For 14 crystals of two elements, the table reports minimum optical phonon frequency and volume per atom as obtained from calculations with WC. These calculations were carried out in SIESTA.

| crystal | min. optical phonon at Γ (cm⁻¹) | volume per atom (Å³) |
|---|---|---|
| Si3Bi4 (P-43m) | 38 | 31.1 |
| CaIn3 (Cu3Au type) | 74 | 25.2 |
| AlIn3 (P4/mmm) | 32 | 23.8 |
| SiGe (Pmma) | 90 | 21.7 |
| InAg3 (Cu3Au type) | 102 | 18.2 |
| ZrSi (Cmmm) | 109 | 17.7 |
| MgZn (P4/mmm) | 216 | 17.1 |
| LaC2 (I4/mmm) | 297 | 16.6 |
| NbMo3 (Cmmm) | 108 | 16.0 |
| CaC2 (P-1) | 227 | 15.6 |
| NiSi2 (fluorite) | 312 | 13.2 |
| Ni3Ge (Cu3Au type) | 140 | 11.1 |
| NiCu (P4/mmm) | 213 | 10.8 |
| AlB2 (P6/mmm) | 306 | 8.6 |

Crystals with a higher minimum optical phonon frequency tend to have a smaller volume per atom. LaC2 runs against this tendency when compared with Ni3Ge. Its minimum optical phonon frequency is higher, with 297 cm⁻¹ as opposed to 140 cm⁻¹. Its volume per atom, however, is larger, with 16.6 Å³ as opposed to 11.1 Å³.